A table of maximum zone-centre phonon frequency without LO shift, Young's modulus and volume per atom for crystals that contain titanium

We start with 13 crystals that contain titanium. Their maximum zone-centre phonon frequency without LO shift, Young's modulus and volume per atom were calculated with PET-OMAD-S in UPET, and the table shows the results. The mean atomic mass in the table is not a calculated result. It follows directly from the chemical formula.

| crystal | structure | max. phonon at Γ, no LO shift (cm⁻¹) | mean atomic mass (u) | Young's modulus (GPa) | volume per atom (Å³) |
|---|---|---|---|---|---|
| Ti5NbN6 | C2/m | 618 | 34.69 | 387.90 | 9.490 |
| ZrTiC2 | Pmmn | 680 | 40.78 | 383.99 | 11.343 |
| Ti3Al3C5 | P6_3/mmc | 932 | 25.87 | 355.81 | 10.537 |
| ZrTiMo2Si4 | Pm | 446 | 55.42 | 248.81 | 14.723 |
| ZrTi2NbSi8 | Amm2 | 450 | 42.05 | 229.80 | 14.657 |
| Ti2NbRu3 | P4/mmm | 338 | 81.97 | 229.43 | 14.548 |
| HfTi2MoSi8 | Pm | 444 | 49.57 | 212.23 | 14.344 |
| TiMo2N3 | P2/m | 696 | 46.96 | 207.18 | 9.693 |
| TiTaVAl5 | P4/mmm | 344 | 51.83 | 184.07 | 15.347 |
| Ti4Sb2AsP | P2/m | 415 | 67.61 | 130.07 | 18.279 |
| Ti2Ta2NbSi5 | R3m | 400 | 69.10 | 123.24 | 16.306 |
| TiSnN2 | Ima2 | 779 | 48.65 | 107.01 | 14.759 |
| Rb2TiBr2Cl4 | Imm2 | 331 | 57.82 | 17.93 | 28.636 |

As a rule, though not without exceptions, the crystals whose volume per atom is larger have a lower Young's modulus. Not every pair follows this pattern. Compare ZrTiMo2Si4 and TiMo2N3: ZrTiMo2Si4 has the larger volume per atom, 14.723 Å³ to 9.693 Å³, and still its Young's modulus, 248.81 GPa, is higher than the 207.18 GPa of TiMo2N3. Of all the crystals in the table, Ti5NbN6 has the highest Young's modulus, at 387.90 GPa, and Rb2TiBr2Cl4 the lowest Young's modulus, at 17.93 GPa.

A word of caution: calculations like these say nothing about whether every crystal here can be made, and some of them are known only on paper.